**Data set on crystals that contain oxygen: volume per atom and density**

This section reports the volume per atom and density of 15 crystals that contain oxygen. The values were calculated with VASP, using PBE. Unlike the other columns, the mean atomic mass is obtained directly from the composition.

```
crystal	structure	mean atomic mass (u)	volume per atom (Å³)	density (g/cm³)
BO3	Cu3Au type	14.70	8.01	3.0
GaGeO4	P-6m2	34.39	12.03	4.7
SnTeO4	I422	51.72	12.30	7.0
BaTiO3	Cm	46.64	13.53	5.7
AgO	Cccm	61.93	15.06	6.8
Ti2TeO	P-3m1	59.83	15.24	6.5
Ga2SnO4	P6_322	46.02	15.39	5.0
CdTeO4	P6/mmm	50.67	16.02	5.3
CdPbO2	P-3m1	87.90	16.08	9.1
SrZrO2	Cmmm	52.71	16.08	5.4
LiNbO3	P6/mmm	29.57	16.74	2.9
CdSb2O4	F-43m	59.99	16.76	5.9
K2ZrO2	P4/mbm	40.28	19.65	3.4
SrAlO	P4/nmm	43.53	20.98	3.4
Hf5PbO2	Cmmm	141.46	25.43	9.2
```

Of the crystals listed, Hf5PbO2 has the highest density, 9.2 g/cm³, and LiNbO3 has the lowest density, 2.9 g/cm³. The mean atomic masses roughly follow the densities, with the higher mean atomic masses found mostly among the crystals of higher density. A counterexample is SnTeO4, whose density (7.0 g/cm³) is higher than that of CdSb2O4 (5.9 g/cm³) but whose mean atomic mass (51.72 u) is lower than the value for CdSb2O4 (59.99 u). The lower density of CdSb2O4 compared with SnTeO4 is explained by its volume per atom of 16.76 Å³, against 12.30 Å³, which outweighs its heavier atoms. CdPbO2 and Hf5PbO2 have nearly the same density (9.1 g/cm³ and 9.2 g/cm³) but clearly different mean atomic masses (87.90 u and 141.46 u).